Each row of the table below is one of 7 crystals of space group P-4m2. The columns give the mean nearest-neighbour distance, lattice parameter c and formation energy, which we calculated with optB86b-vdW in VASP 6.6.1.

| crystal | mean nearest-neighbour distance (Å) | c (Å) | formation energy (eV/atom) |
|---|---|---|---|
| Ge2SnPb | 2.71 | 6.308 | 0.1651 |
| SiGe2Pb | 2.54 | 6.119 | 0.2431 |
| ZrHfO4 | 2.07 | 5.191 | -3.7274 |
| ZrNbO4 | 2.06 | 5.103 | -3.1222 |
| ZrTiO4 | 1.99 | 5.184 | -3.3796 |
| ZrGeO4 | 1.96 | 5.411 | -2.5282 |
| B2AsN | 1.79 | 4.301 | 0.0171 |

The lattice parameter c and the mean nearest-neighbour distance tended to move together. Crystals whose lattice parameter c was larger mostly had a mean nearest-neighbour distance that was larger. The trend did not hold for every pair. ZrGeO4 had the larger lattice parameter c (5.411 Å against 5.103 Å), yet its mean nearest-neighbour distance (1.96 Å) was smaller than that of ZrNbO4 (2.06 Å). The mean nearest-neighbour distance was largest for Ge2SnPb at 2.71 Å and smallest for B2AsN at 1.79 Å.